We calculated lattice parameter a and lattice parameter b for 14 crystals of space group Pmmm that contain hydrogen with PBEsol in VASP 6.6.1, and the results are collected in the table below. Mean atomic mass is listed for reference only. It comes from the formula, not from the calculations.

```json
[
  {"crystal": "RbMgHBr2", "a (Å)": 3.8559, "mean atomic mass (u)": 54.12, "b (Å)": 4.02},
  {"crystal": "KMgHBr2", "a (Å)": 3.8121, "mean atomic mass (u)": 44.84, "b (Å)": 3.94},
  {"crystal": "NaMgHBr2", "a (Å)": 3.7103, "mean atomic mass (u)": 41.62, "b (Å)": 3.76},
  {"crystal": "NaZnHI2", "a (Å)": 3.7070, "mean atomic mass (u)": 68.64, "b (Å)": 4.03},
  {"crystal": "NaCdHBr2", "a (Å)": 3.7034, "mean atomic mass (u)": 59.24, "b (Å)": 3.83},
  {"crystal": "MgAgHBr2", "a (Å)": 3.6101, "mean atomic mass (u)": 58.60, "b (Å)": 3.62},
  {"crystal": "NaZnHBr2", "a (Å)": 3.5123, "mean atomic mass (u)": 49.84, "b (Å)": 3.74},
  {"crystal": "NaZnHCl2", "a (Å)": 3.4111, "mean atomic mass (u)": 32.06, "b (Å)": 3.53},
  {"crystal": "ZrTiH2", "a (Å)": 3.0253, "mean atomic mass (u)": 35.28, "b (Å)": 3.10},
  {"crystal": "ScTaH2", "a (Å)": 3.0205, "mean atomic mass (u)": 56.98, "b (Å)": 3.02},
  {"crystal": "ScCrH2", "a (Å)": 2.9702, "mean atomic mass (u)": 24.74, "b (Å)": 3.18},
  {"crystal": "NaZnHF2", "a (Å)": 2.9688, "mean atomic mass (u)": 25.47, "b (Å)": 3.23},
  {"crystal": "ScVH2", "a (Å)": 2.8834, "mean atomic mass (u)": 24.48, "b (Å)": 3.02},
  {"crystal": "ScCoH2", "a (Å)": 2.7393, "mean atomic mass (u)": 26.48, "b (Å)": 3.24}
]
```

The lattice parameter b climbs steadily through NaZnHF2 3.23 Å, NaZnHCl2 3.53 Å, NaZnHBr2 3.74 Å, NaZnHI2 4.03 Å, as one element moves down its group. Sorting by lattice parameter a mostly sorts by lattice parameter b as well: crystals with a larger lattice parameter a generally show a larger lattice parameter b. ScTaH2 and ScCoH2 are a case where it does not hold. ScTaH2 has 3.0205 Å for lattice parameter a and ScCoH2 has 2.7393 Å, yet the lattice parameter b of ScTaH2 is smaller, at 3.02 Å against 3.24 Å. Taking the 4 crystals that contain scandium as one group, their mean lattice parameter b is 3.12 Å, while the rest of the table averages 3.68 Å.